## Calculated volume per atom and density of states near the Fermi level of crystals of space group P-3m1

For 12 crystals of space group P-3m1, we calculated the volume per atom and density of states near the Fermi level with PBEsol, using CP2K 2026.2, and the results are collected in the table below. No calculation is needed for the mean atomic mass, which follows from the formula of each crystal.

| crystal | mean atomic mass (u) | volume per atom (Å³) | DOS within 0.2 eV of the Fermi level (states/eV per atom) |
|---|---|---|---|
| VMoC2 | 43 | 9.722 | 0.710 |
| AlAuSe2 | 95 | 19.941 | 0.337 |
| CrMoC2 | 43 | 9.268 | 0.446 |
| Cu3Bi2 | 122 | 21.190 | 0.408 |
| Ti2VC3 | 30 | 9.482 | 0.330 |
| TiMoN2 | 43 | 9.641 | 0.270 |
| Cd3P2 | 80 | 21.172 | 0.194 |
| VMoN2 | 44 | 9.219 | 0.469 |
| LaAl2Ge2 | 68 | 22.669 | 0.354 |
| Au3Bi2 | 202 | 24.509 | 0.414 |
| Ag3Bi2 | 148 | 24.187 | 0.462 |
| LiNiSn2 | 76 | 19.819 | 0.440 |

There is a broad tendency for the volume per atom to be larger in crystals whose mean atomic mass is higher. An exception is AlAuSe2: its mean atomic mass is higher than that of LaAl2Ge2 (95 u against 68 u), yet its volume per atom is smaller (19.941 Å³ against 22.669 Å³). Among these crystals, Au3Bi2 has the largest volume per atom at 24.509 Å³, while VMoN2 has the smallest at 9.219 Å³.